Results for crystals of space group R3 that contain oxygen: maximum atomic spin moment and band gap

The table lists the maximum atomic spin moment and band gap of 8 crystals of space group R3 that contain oxygen, which I calculated with PBEsol in GPAW 26.7.0. The crystal structures had been relaxed with PBE before these calculations. The mean atomic mass is taken from the formula and is not an output of the calculations.

| crystal | mean atomic mass (u) | max. spin moment of an atom (μB) | band gap (eV) |
|---|---|---|---|
| MnCoSn2O6 | 45 | 4.27 | 0.000 |
| YFeBi2O6 | 66 | 3.91 | 1.079 |
| LaFeBi2O6 | 71 | 3.89 | 1.165 |
| GaFe3O6 | 33 | 3.74 | 0.525 |
| TiFe2BiO6 | 46 | 3.58 | 0.000 |
| CrAl3O6 | 23 | 2.68 | 2.222 |
| ScRuBi2O6 | 66 | 0.75 | 0.000 |
| ZnCuSn2O6 | 46 | 0.60 | 0.000 |

I find no clear link between the maximum atomic spin moment and the band gap in this set.